## Calculated Young's modulus and elastic constant C11 of crystals of space group P-3m1

The table lists Young's modulus and elastic constant C11 for 13 crystals of space group P-3m1, calculated with PET-OMAD-S in UPET.

| crystal | Young's modulus (GPa) | C11 (GPa) |
|---|---|---|
| RbAu3Se2 | 17 | 29.97 |
| Ca2MgTe3 | 67 | 76.81 |
| GaIn2Se3 | 52 | 78.03 |
| Ba2SnS3 | 62 | 79.48 |
| Sn6SeS5 | 65 | 93.06 |
| ZnPtSn2 | 62 | 97.55 |
| Si2Sn | 84 | 112.81 |
| Al2InPt | 74 | 117.30 |
| La2ScGa9 | 106 | 126.87 |
| MgZn2N2 | 159 | 254.12 |
| ScGaInN3 | 261 | 356.88 |
| NbAl2Ru3 | 285 | 369.81 |
| Zr3Hf3Al6C10 | 354 | 390.60 |

The elastic constant C11 and the Young's modulus tend to rise together: a higher elastic constant C11 mostly comes with a higher Young's modulus. The trend fails for ZnPtSn2 against Ca2MgTe3. Elastic constant C11: 97.55 GPa and 76.81 GPa. Young's modulus: 62 GPa and 67 GPa. So ZnPtSn2 has the higher elastic constant C11, yet its Young's modulus is lower. Elastic constant C11 ranges from 29.97 GPa for RbAu3Se2 to 390.60 GPa for Zr3Hf3Al6C10. The 3 crystals that contain aluminium have a mean elastic constant C11 of 292.57 GPa, the others one of 130.56 GPa.